## Table of surface energy and mean nearest-neighbour distance for films with (001) faces

For 13 films with (001) faces, we worked out the surface energy and mean nearest-neighbour distance. The method was PET-OMat-S, and the program was UPET 0.3.1. The table shows the values.

| crystal | crystal structure | film | surface energy (J/m²) | mean nearest-neighbour distance (Å) |
|---|---|---|---|---|
| FeSiO3(001) | C2/c | 9.9 Å | 1.233 | 1.7046 |
| Fe2SbAsS2(001) | P-1 | 10.8 Å | 0.910 | 2.2522 |
| FeSi(001) | P2_13 | 11.0 Å | 2.222 | 2.2933 |
| Ni2Si(001) | Pnma | 14.0 Å | 2.119 | 2.3048 |
| Mn2Fe3(001) | Immm | 6.3 Å | 2.717 | 2.4134 |
| Ni(001) | fcc | 5.2 Å | 2.462 | 2.4480 |
| Ca2InN(001) | Cmcm | 5.0 Å | 0.505 | 2.4916 |
| ZrSi2(001) | Cmcm | 5.5 Å | 1.615 | 2.5454 |
| NiPd2RuGe2(001) | P-4m2 | 6.5 Å | 1.067 | 2.5595 |
| Cu2Sb(001) | P4/nmm | 12.3 Å | 0.565 | 2.6085 |
| CaSi(001) | Cmcm | 7.7 Å | 0.843 | 2.7361 |
| CdSb(001) | Pbca | 13.1 Å | 0.234 | 2.8291 |
| SnSe(001) | rock salt | 9.0 Å | 0.180 | 2.9273 |

The mean nearest-neighbour distance and the surface energy tend to move in opposite directions. A crystal with a larger mean nearest-neighbour distance usually has a lower surface energy. Mn2Fe3(001) and FeSiO3(001) go against this trend. The mean nearest-neighbour distance of Mn2Fe3(001) is larger (2.4134 Å against 1.7046 Å). But its surface energy is higher (2.717 J/m² against 1.233 J/m²). Of all the crystals, SnSe(001) has the largest mean nearest-neighbour distance (2.9273 Å). FeSiO3(001) has the smallest mean nearest-neighbour distance (1.7046 Å).